Band gaps of crystals with the antifluorite structure that contain sulfur

For 6 crystals with the antifluorite structure that contain sulfur I have computed the band gaps with PBE, using FLEUR. The results are collected in the table below. Before these calculations, I relaxed the structures with a different method, PBEsol. The column of mean atomic masses stands apart from the others: its values follow from the composition alone.

```json
[
  {"crystal": "Li2S", "mean atomic mass (u)": 15.31, "band gap (eV)": 3.377},
  {"crystal": "Na2S", "mean atomic mass (u)": 26.01, "band gap (eV)": 2.540},
  {"crystal": "K2S", "mean atomic mass (u)": 36.75, "band gap (eV)": 2.481},
  {"crystal": "Rb2S", "mean atomic mass (u)": 67.67, "band gap (eV)": 2.121},
  {"crystal": "Ag2S", "mean atomic mass (u)": 82.60, "band gap (eV)": 0.000},
  {"crystal": "Cu2S", "mean atomic mass (u)": 53.05, "band gap (eV)": 0.000}
]
```

There is a tendency, though not a strict one, for the band gap to decrease as the mean atomic mass increases. Consider Rb2S and Cu2S. The mean atomic mass is 67.67 u for Rb2S and 53.05 u for Cu2S, so Rb2S has the higher mean atomic mass. Its band gap, however, is larger: 2.121 eV, as against 0.000 eV. The series Li2S 3.377 eV, Na2S 2.540 eV, K2S 2.481 eV, Rb2S 2.121 eV differs in a single element, taken from successive rows of one group, and the band gap drops steadily along it.